**The band gap and density of crystals of three elements**

Calculations with revPBE+D3(BJ), run in Quantum ESPRESSO, supply the band gap and density of the 9 crystals of three elements in the table.

```
crystal         structure  band gap (eV)  density (g/cm³)
LaTlO3   cubic perovskite           0.00             8.25
LaAlGe             I4_1md           0.00             5.86
Ga4PN3              P-43m           0.00             5.43
TlAuO2               R-3m           0.00            12.34
Ga3InN4              P3m1           0.76             6.34
GaInP2               P3m1           0.80             4.56
MgHgS2                R3m           0.93             5.07
MgGeO3               P4mm           1.47             4.24
Ca4SO3              Pm-3m           2.92             3.09
```

The density and the band gap mostly move in opposite directions in this table. Ga3InN4 and Ga4PN3 run against this trend: Ga3InN4 has the higher density (6.34 g/cm³ against 5.43 g/cm³), yet its band gap is larger, 0.76 eV against 0.00 eV. TlAuO2 has the highest density in the table, 12.34 g/cm³, and Ca4SO3 the lowest, 3.09 g/cm³. Calculations with revPBE+D3(BJ) usually yield band gaps smaller than those found by measurement.